We calculated the minimum direct gaps of 10 crystals of space group I-42d with PBE0, using VASP 6.6.1. The table collects the results. The geometries come from an earlier relaxation with PBEsol, not from the method used for the values. Mean atomic mass comes straight from the formula, not from the calculations.

```
crystal  minimum direct gap (eV)  mean atomic mass (u)
LiGaS2                       5.0                 35.20
LiGaTe2                      3.2                 82.97
ScInN2                       4.2                 46.95
InBN2                        3.8                 38.41
GaInN2                       2.2                 53.14
SiO2                         8.4                 20.03
LiGaSe2                      3.9                 58.65
InCuSe2                      1.4                 84.08
MgCdTe2                      3.0                 97.98
GaCuTe2                      1.9                 97.12
```

Crystals with a larger minimum direct gap mostly have a lower mean atomic mass. LiGaTe2 and GaInN2 go against this. LiGaTe2 has the larger minimum direct gap, 3.2 eV to 2.2 eV, while its mean atomic mass of 82.97 u is higher than the 53.14 u of GaInN2. The minimum direct gap ranges from 1.4 eV for InCuSe2 up to 8.4 eV for SiO2.